Crystals that contain carbon: density of states near the Fermi level and maximum atomic spin moment

We calculated the density of states near the Fermi level and maximum atomic spin moment of 8 crystals that contain carbon with revPBE, using SIESTA 5.4.2. The results are shown in the table below. The atomic positions and cell shapes come from an earlier relaxation with PBEsol. Unlike the other columns, the mean atomic mass needs no calculation of this kind. We can work it out from the formula alone.

| crystal | structure | DOS within 0.2 eV of the Fermi level (states/eV per atom) | mean atomic mass (u) | max. spin moment of an atom (μB) |
|---|---|---|---|---|
| V3C2F | P-4m2 | 0.76 | 32.6 | 0.736 |
| FeIrTeC | Pmn2_1 | 0.58 | 96.9 | 1.829 |
| TaV2CrC4 | C2/m | 0.42 | 47.9 | 1.756 |
| TaVCN | P4/mmm | 0.66 | 64.5 | 0.645 |
| Cr3C2F | P-4m2 | 0.49 | 33.2 | 1.439 |
| FeSbTeC | Pmn2_1 | 0.67 | 79.3 | 2.229 |
| FeRuTeC | Pmn2_1 | 0.72 | 74.1 | 1.822 |
| Fe3C2F | P-4m2 | 0.57 | 35.1 | 1.169 |

The density of states near the Fermi level spans a range from 0.42 states/eV per atom for TaV2CrC4 up to 0.76 states/eV per atom for V3C2F. These are the lowest and highest values in the table. If we compare the density of states near the Fermi level with the mean atomic mass, no clear pattern appears. Knowing one of them here does not tell us much about the other. Looking only at the density of states near the Fermi level, we could hardly tell FeIrTeC (0.58 states/eV per atom) from Fe3C2F (0.57 states/eV per atom). Their mean atomic mass, however, is clearly different, with 96.9 u for FeIrTeC and 35.1 u for Fe3C2F.